**Computed density of states near the Fermi level and maximum atomic spin moment of selected point defects in crystals that contain germanium**

The table lists the density of states near the Fermi level and maximum atomic spin moment of 7 point defects in crystals that contain germanium, calculated with PBE in SIESTA. The calculations used crystal structures that had been relaxed beforehand with PBEsol.

```
crystal,crystal structure,defect,DOS within 0.4 eV of the Fermi level (states/eV per atom),max. spin moment of an atom (μB)
Si6Ge5C,P3m1,"V-doped, cell of 36 atoms",0.151,1.49
LaCrGe3,P6_3/mmc,16.7% Sr,0.314,1.60
MnAlGe,P4/nmm,12.5% Mg,0.447,2.15
VGe3,Pm-3n,"V vacancy, cell of 31 atoms",0.616,1.77
MnCo2Ge,Heusler,25% V,0.468,3.05
NiPd2RuGe2,P-4m2,"Fe-doped, cell of 24 atoms",0.659,2.88
CoNi2RuGe4,Pm,"Co vacancy (site 2 of 2), cell of 31 atoms",0.414,0.24
```

- As a tendency, the density of states near the Fermi level increases with the maximum atomic spin moment, so crystals with a larger maximum atomic spin moment mostly show a higher density of states near the Fermi level.
- An exception is V-doped Si6Ge5C, whose maximum atomic spin moment of 1.49 μB is larger than that of the Co vacancy in CoNi2RuGe4 (0.24 μB), while its density of states near the Fermi level, 0.151 states/eV per atom, is lower than that of the Co vacancy in CoNi2RuGe4, 0.414 states/eV per atom.
- The maximum atomic spin moment of MnCo2Ge with 25% V, 3.05 μB, is the largest value in the table, and that of the Co vacancy in CoNi2RuGe4, 0.24 μB, is the smallest.